Crystals of space group P4mm: band gap and volume per atom

Calculations with PW91 in GPAW 26.7.0 supplied the band gap and volume per atom shown for the 8 crystals of space group P4mm in this table. No calculation lies behind the mean atomic mass, which is determined by the composition given in the formula.

| crystal | band gap (eV) | volume per atom (Å³) | mean atomic mass (u) |
|---|---|---|---|
| Sr2H2BrCl | 4.08 | 21.1 | 48.77 |
| BaTiO3 | 1.80 | 13.4 | 46.64 |
| TiPbSO2 | 1.04 | 17.1 | 63.83 |
| NaLiCu2Se2 | 0.28 | 18.3 | 52.49 |
| MoTeO6 | 0.27 | 13.8 | 39.94 |
| WMoO6 | 0.16 | 14.4 | 46.97 |
| TaNi2Si | 0.00 | 12.9 | 81.61 |
| Li2Be2TeC | 0.00 | 13.2 | 28.59 |

As a rule, though with exceptions, a crystal whose volume per atom is larger also has a larger band gap. Among the crystals that break the pattern are NaLiCu2Se2 and BaTiO3, where a larger volume per atom for NaLiCu2Se2 (18.3 Å³ against 13.4 Å³) goes with a smaller band gap (0.28 eV against 1.80 eV). The crystals BaTiO3 and Li2Be2TeC have nearly the same volume per atom, 13.4 Å³ and 13.2 Å³, but their band gap differs clearly, at 1.80 eV and 0.00 eV. With PW91, calculated band gaps tend to fall below the measured values. Volumes from PW91 tend to be a little larger than measured ones, which makes the densities slightly too low.